Table: formation energy, mean nearest-neighbour distance and minimum optical phonon frequency for crystals that contain oxygen

Here are the calculated formation energy, mean nearest-neighbour distance and minimum optical phonon frequency for 10 crystals that contain oxygen, obtained with MACE-MPA-0 in MACE 0.3.16.

```
crystal        structure  formation energy (eV/atom)  mean nearest-neighbour distance (Å)  min. optical phonon at Γ (cm⁻¹)
La2Ag2Si3O10      I4/mmm                     −2.5005                                1.931                             35.7
HfSi3PbO9          P-6c2                     −2.9196                                1.745                             12.0
ZrHfTa2O8             Pm                     −3.1442                                2.061                             67.5
Cu2PbO2         I4_1/amd                     −0.7590                                1.981                           −166.8
TiSiO4               I-4                     −3.0484                                1.664                             76.9
Cd2SnO4             Pbam                     −1.4781                                2.162                             69.1
ZrO2                Pbcn                     −3.4997                                2.104                            118.0
Mg2HfTiO6           P4mm                     −2.9658                                1.930                            105.3
Ba2Ca2ZnPd3O8     P4/mmm                     −1.7748                                2.141                            −82.1
Ba2SiGeO6          Fm-3m                     −2.4034                                2.079                           −200.5
```

In most cases, the crystal with the higher formation energy has the lower minimum optical phonon frequency. An exception is Cd2SnO4: its formation energy is higher than that of HfSi3PbO9 (−1.4781 eV/atom against −2.9196 eV/atom), yet its minimum optical phonon frequency is higher (69.1 cm⁻¹ against 12.0 cm⁻¹).

In the phonon table, negative frequencies stand for imaginary ones. Where one appears, the structure is not stable in this form.